## The maximum atomic spin moment and gap between filled and empty levels of nitrogen-doped crystals that contain oxygen

The table lists the maximum atomic spin moment and gap between filled and empty levels of 10 nitrogen-doped crystals that contain oxygen. All values were calculated with PBEsol in VASP. Relaxation of the structures was done beforehand, with PBE.

```
crystal    crystal structure                     defect  max. spin moment of an atom (μB)  gap between filled and empty levels (eV)
Ba2ZrSnO6              Fm-3m  N-doped, cell of 40 atoms                             0.473                                      0.00
SnSiO4                C222_1  N-doped, cell of 24 atoms                             0.565                                      0.92
GeO2                P4_2/mnm  N-doped, cell of 24 atoms                             0.563                                      0.61
Na2TaNbO6                 R3  N-doped, cell of 30 atoms                             0.457                                      0.00
Li2PdO2                 Immm  N-doped, cell of 45 atoms                             0.340                                      0.48
LaTaO4                Cmc2_1  N-doped, cell of 24 atoms                             0.476                                      0.26
Sc2GaInO6                 Cm  N-doped, cell of 30 atoms                             0.551                                      0.60
Mg2C2S3O3                 C2  N-doped, cell of 30 atoms                             0.351                                      0.28
ZnSiO3                  C2/m  N-doped, cell of 30 atoms                             0.542                                      1.08
Nb2O5                   C2/c  N-doped, cell of 28 atoms                             0.477                                      0.41
```

A tendency is seen between gap between filled and empty levels and maximum atomic spin moment. Where the gap between filled and empty levels is larger, the maximum atomic spin moment is mostly larger too. One exception is N-doped Li2PdO2 compared with N-doped Ba2ZrSnO6: N-doped Li2PdO2 has the larger gap between filled and empty levels of the two (0.48 eV against 0.00 eV), yet its maximum atomic spin moment is smaller (0.340 μB against 0.473 μB).